Maximum shift of a host atom, maximum atomic spin moment and outward shift of the neighbours of point defects in crystals that contain chlorine

The 16 point defects in crystals that contain chlorine in the table come with their maximum shift of a host atom, maximum atomic spin moment and outward shift of the neighbours. These are PBEsol results from the unnamed code.

```
crystal,crystal structure,defect,max. shift of a host atom (Å),max. spin moment of an atom (μB),mean outward shift of neighbours (Å)
Na2MnCl4,Pbam,"Cl vacancy (4-fold site), cell of 27 atoms",0.67,4.24,0.566
VClO,–,"V vacancy, sheet, cell of 23 atoms",0.22,1.22,0.169
CdHClO,P6_3mc,"H vacancy, cell of 31 atoms",0.09,0.73,0.095
Rb3Cr2Cl9,P6_3/mmc,"Cl vacancy (5-fold site), cell of 27 atoms",0.30,3.15,0.084
LaCl3,P6_3/m,"Cl vacancy, cell of 23 atoms",0.15,0.12,0.070
LuInAsCl,–,"Cl vacancy, sheet, cell of 35 atoms",0.02,0.04,0.023
KCl,Immm,"Cl vacancy, −1% biaxial strain in the (110) plane, cell of 31 atoms",0.03,0.02,0.021
K4Br3Cl,Im-3m,"Br vacancy, cell of 31 atoms",0.04,0.02,0.011
PbCl2,Pnma,"Cl vacancy (4-fold site), cell of 23 atoms",0.56,0.12,0.002
K4BrCl3,R-3m,"Br vacancy, +1% biaxial strain in the (0001) plane, cell of 31 atoms",0.00,0.02,-0.003
Cs3Rb3IBr2Cl3,Cmm2,"Cs vacancy (next to 2 Br, 4 Cl, 4 Cs, 2 I and 2 Rb), cell of 35 atoms",0.56,0.17,-0.029
Li2BrCl,P3m1,"Cl vacancy, cell of 35 atoms",0.14,0.04,-0.038
Zn3CrAs2Cl2,Cmm2,"As vacancy, cell of 31 atoms",0.75,3.38,-0.129
NaScNCl,R3m,"Sc-on-Na antisite, cell of 52 atoms",0.18,0.30,-0.147
LiH3C3N3ClO3,R3m,"H vacancy, cell of 27 atoms",0.38,0.43,-0.367
KClO3,P2_1/m,"Cl vacancy, cell of 39 atoms",1.34,0.27,-0.526
```

Crystals with a larger maximum shift of a host atom mostly have a larger maximum atomic spin moment as well. The Cl vacancy in PbCl2 breaks the pattern when set beside the H vacancy in CdHClO. Its maximum shift of a host atom is larger (0.56 Å against 0.09 Å). Its maximum atomic spin moment, however, is smaller (0.12 μB against 0.73 μB).